Values of substitution energy and change in volume per atom for 14 silicon-doped crystals are given below. They were calculated with the unnamed code at the r2SCAN+rVV10 level.

| crystal | crystal structure | defect | substitution energy (eV) | change in volume (%) |
|---|---|---|---|---|
| Ca2SnO4 | Pbam | Si-doped, cell of 28 atoms | -1.8 | -3.8 |
| LiNbO3 | R3c | Si-doped, cell of 40 atoms | 2.7 | -0.4 |
| CuIrGeS4 | Imma | Si-doped, cell of 28 atoms | -0.9 | -1.1 |
| ZnSe | wurtzite | Si-doped, cell of 36 atoms | 3.2 | 1.5 |
| GeSe | Pnma | Si-doped, cell of 32 atoms | 0.5 | -0.4 |
| SrTiO3 | cubic perovskite | Si-doped, cell of 40 atoms | 12.0 | 4.8 |
| LaYAl2O6 | R32 | Si-doped, cell of 40 atoms | 3.9 | -0.9 |
| Ti2Al2Cu2PtIr | P-4m2 | Si-doped, cell of 32 atoms | 0.5 | -0.4 |
| TaGaCd2P4 | Pmm2 | Si-doped, cell of 32 atoms | 2.3 | -0.1 |
| BaO2 | I4/mmm | Si-doped, cell of 24 atoms | 4.3 | 6.7 |
| Al4Ga2Sb5As | P3m1 | Si-doped, cell of 48 atoms | 1.7 | 0.1 |
| CdGeP2 | I-42d | Si-doped, cell of 32 atoms | 1.6 | 0.5 |
| GaInSbAs | Pmm2 | Si-doped, cell of 32 atoms | 1.3 | 0.2 |
| Al6Ni2CuPt | P3m1 | Si-doped, cell of 30 atoms | 0.5 | -0.7 |

The change in volume per atom ranges from -3.8 % for Si-doped Ca2SnO4 to 6.7 % for Si-doped BaO2. The substitution energy and the change in volume per atom tend to increase together in this table. Si-doped LaYAl2O6 and Si-doped GaInSbAs go against this tendency. Si-doped LaYAl2O6 has the higher substitution energy of the two (3.9 eV against 1.3 eV). Yet its change in volume per atom is smaller: -0.9 % against 0.2 %.

Defect energies are given for neutral defects. Atoms are exchanged with the pure elements.